For 9 films that contain antimony, the table gives the electron affinity, surface energy and ionisation energy as obtained from WC calculations carried out with SIESTA.

| crystal | crystal structure | film | electron affinity (eV) | surface energy (J/m²) | ionisation energy (eV) |
|---|---|---|---|---|---|
| Sn2Sb2Se5(010) | Cm | 5.9 Å | 3.670 | 0.2 | 4.721 |
| MgGeSb2(11-20) | P3m1 | 8.9 Å | 4.548 | 0.3 | 4.615 |
| AlInSbN(11-20) | P3m1 | 3.9 Å | 3.486 | 0.3 | 4.992 |
| CdSb(001) | Pbca | 8.5 Å | 3.807 | 0.3 | 4.444 |
| In2SbAs(11-20) | R3m | 4.5 Å | 3.564 | 0.4 | 4.915 |
| Sn2SbCl(11-20) | R-3m | 9.0 Å | 3.962 | 0.4 | 4.082 |
| NaZnSb(100) | P4/nmm | 6.6 Å | 3.213 | 0.5 | 3.321 |
| SrCuSb(11-20) | P6_3/mmc | 4.5 Å | 2.403 | 0.9 | 3.657 |
| LuScBiSb(11-20) | R3m | 4.3 Å | 3.824 | 1.0 | 4.213 |

On the whole, the ionisation energy is lower where the surface energy is higher. In2SbAs(11-20) and CdSb(001) show that the rule can fail. The surface energy is higher for In2SbAs(11-20) (0.4 J/m²) than for CdSb(001) (0.3 J/m²), whereas the ionisation energy is higher for In2SbAs(11-20) (4.915 eV) than for CdSb(001) (4.444 eV). The highest surface energy in the table belongs to LuScBiSb(11-20) (1.0 J/m²), the lowest to Sn2Sb2Se5(010) (0.2 J/m²).